Calculated volume per atom, density of states near the Fermi level and density for crystals that contain carbon

Here are 7 crystals that contain carbon with their volume per atom, density of states near the Fermi level and density. These values come from SCAN calculations run in VASP. The mean atomic mass isn't a calculated result. It follows directly from the chemical formula.

```
crystal  structure  volume per atom (Å³)  DOS within 0.2 eV of the Fermi level (states/eV per atom)  density (g/cm³)  mean atomic mass (u)
La3TlC       Pm-3m                  28.5                                                       0.53             7.39                   127
Si2C      I4_1/amd                  13.0                                                       0.14             2.89                    23
MoSiC2      P6_3mc                  11.6                                                       0.31             5.31                    37
Si5Sn2C      P-42m                  20.1                                                       0.19             4.03                    49
Zr2CS     P6_3/mmc                  15.4                                                       0.19             6.09                    57
TiWC2        P-4m2                  12.8                                                       0.39             8.28                    64
TaC2        P6/mmm                   9.1                                                       0.43            12.44                    68
```

Of all the entries, Si2C has the lowest density (2.89 g/cm³), while TaC2 has the highest (12.44 g/cm³). Looking down the columns, crystals with a higher mean atomic mass usually also show a higher density. For La3TlC and TiWC2, the mean atomic mass is 127 u and 64 u, and the density is 7.39 g/cm³ and 8.28 g/cm³. Here the crystal with the higher mean atomic mass has the lower density, against the tendency. La3TlC is less dense than TiWC2 despite having heavier atoms. With a volume per atom of 28.5 Å³ against 12.8 Å³, the extra room explains the difference. The mean density is 4.08 g/cm³ for the 3 crystals that contain silicon and 8.55 g/cm³ for all the others.